## Crystals of space group P-6m2: density of states near the Fermi level, mean nearest-neighbour distance and density

For 7 crystals of space group P-6m2, the density of states near the Fermi level, mean nearest-neighbour distance and density were calculated with PBEsol, using the unnamed plane-wave code, and are given in the following table.

```
crystal     DOS within 0.2 eV of the Fermi level (states/eV per atom)  mean nearest-neighbour distance (Å)  density (g/cm³)
TiTa2CN2                                                         0.69                                2.191           11.846
Al4AsPS3                                                         0.17                                2.412            2.995
InBiS2                                                           0.22                                2.705            5.781
Th2AlAu3                                                         0.82                                2.869           13.653
Ag6RhIr                                                          0.88                                2.799           12.305
Mn2CoIrGe2                                                       0.71                                2.426           10.912
Zr5C2N3                                                          0.51                                2.314            6.924
```

With respect to the density, the extremes are Th2AlAu3 at 13.653 g/cm³ and Al4AsPS3 at 2.995 g/cm³. The density and the density of states near the Fermi level tend to rise together across the table. An exception is TiTa2CN2 compared with Mn2CoIrGe2. Although TiTa2CN2 has the higher density, 11.846 g/cm³ against 10.912 g/cm³, its density of states near the Fermi level of 0.69 states/eV per atom is lower than the 0.71 states/eV per atom of Mn2CoIrGe2.